# Data set: gap between filled and empty levels and maximum atomic spin moment of point defects in crystals that contain oxygen

Here we report the gap between filled and empty levels and maximum atomic spin moment for 8 point defects in crystals that contain oxygen, all calculated with PBE0 using VASP. Before these calculations, we relax all crystal structures with PBEsol.

| crystal | crystal structure | defect | gap between filled and empty levels (eV) | max. spin moment of an atom (μB) |
|---|---|---|---|---|
| SnC3O8 | C2 | B-doped, cell of 24 atoms | 0.0 | 0.17 |
| MgZnO2 | R-3m | Mg vacancy, +2.4% biaxial strain in the (0001) plane, cell of 27 atoms | 0.0 | 0.20 |
| CaMg4O5 | R-3m | Ca vacancy, cell of 39 atoms | 0.0 | 0.28 |
| Sc2O3 | R-3c | 25% Sn | 1.1 | 0.36 |
| WMoO6 | P4/n | 8.33% N | 0.0 | 0.49 |
| HfO2 | P2_1/c | 6.25% N | 2.8 | 0.50 |
| RbAgO | I4/mmm | Co-doped, cell of 36 atoms | 2.9 | 1.96 |
| Na2Mn3O7 | P-1 | H-doped, cell of 24 atoms | 2.5 | 3.59 |

The data show a tendency for the maximum atomic spin moment to follow the gap between filled and empty levels, so crystals with a larger gap between filled and empty levels mostly show a larger maximum atomic spin moment. Sc2O3 with 25% Sn breaks the pattern relative to WMoO6 with 8.33% N. Its gap between filled and empty levels is larger (1.1 eV against 0.0 eV), while its maximum atomic spin moment is smaller (0.36 μB against 0.49 μB).